The table lists the band gaps of 6 crystals that contain magnesium, calculated with LDA+U in VASP 6.6.1. The column for mean atomic mass is derived from the formula rather than from the calculations.

```
crystal	structure	band gap (eV)	mean atomic mass (u)
MgO	rock salt	5.0	20.2
CaMgO2	R-3m	4.2	24.1
MgGeO2	R-3m	0.9	32.2
Mg2TeS	P-4m2	1.6	52.1
CaMgZn4As4	P2/m	0.2	62.6
MgIn3	Cu3Au type	0.0	92.2
```

There is a tendency for the band gap to be smaller where the mean atomic mass is higher. One counterexample is Mg2TeS, whose mean atomic mass of 52.1 u is higher than that of MgGeO2 (32.2 u), although its band gap, 1.6 eV, is larger than the 0.9 eV of MgGeO2. Taking the 3 crystals that contain oxygen as a group, their mean band gap is 3.4 eV. The remaining crystals average 0.6 eV.